### Computed band gap, maximum zone-centre phonon frequency without LO shift, density and mean nearest-neighbour distance of crystals of three elements

The table below lists the band gap, maximum zone-centre phonon frequency without LO shift, density and mean nearest-neighbour distance of 12 crystals of three elements. All values were calculated with LDA in VASP.

| crystal | structure | band gap (eV) | max. phonon at Γ, no LO shift (cm⁻¹) | density (g/cm³) | mean nearest-neighbour distance (Å) |
|---|---|---|---|---|---|
| MnCrGe2 | Heusler | 0.00 | 237 | 8.562 | 2.514 |
| GePb2C | P3m1 | 0.00 | 461 | 8.501 | 2.416 |
| TaAlO4 | Cmmm | 1.74 | 859 | 7.420 | 1.926 |
| Zn6WO8 | Fm-3m | 0.00 | 598 | 7.417 | 2.072 |
| ZnSnN2 | R3m | 0.00 | 637 | 6.685 | 2.021 |
| MoSeS | P-6m2 | 0.70 | 461 | 6.305 | 2.445 |
| B2SbAs | P-4m2 | 0.76 | 684 | 5.867 | 2.128 |
| AlAgTe2 | I-42d | 1.10 | 318 | 5.555 | 2.643 |
| LaSc3B | Pm-3m | 0.00 | 445 | 4.428 | 2.568 |
| VAlO4 | Cmcm | 3.12 | 995 | 3.745 | 1.729 |
| MgTiO3 | P4mm | 2.80 | 802 | 3.406 | 1.866 |
| Al2PN | R3m | 0.00 | 654 | 2.798 | 2.015 |

Of the crystals listed, VAlO4 has the highest maximum zone-centre phonon frequency without LO shift, at 995 cm⁻¹, and MnCrGe2 has the lowest maximum zone-centre phonon frequency without LO shift, at 237 cm⁻¹. Broadly, the maximum zone-centre phonon frequency without LO shift moves against the mean nearest-neighbour distance: a larger mean nearest-neighbour distance mostly goes with a lower maximum zone-centre phonon frequency without LO shift.

B2SbAs and ZnSnN2 show an exception. The mean nearest-neighbour distance is larger for B2SbAs (2.128 Å, against 2.021 Å for ZnSnN2), yet the maximum zone-centre phonon frequency without LO shift of B2SbAs is higher: 684 cm⁻¹ against 637 cm⁻¹. For the 4 crystals that contain oxygen, the mean maximum zone-centre phonon frequency without LO shift comes to 814 cm⁻¹. The remaining crystals give a mean of 487 cm⁻¹.

Calculated volumes at the LDA level are usually slightly below measured values, and the densities therefore slightly above.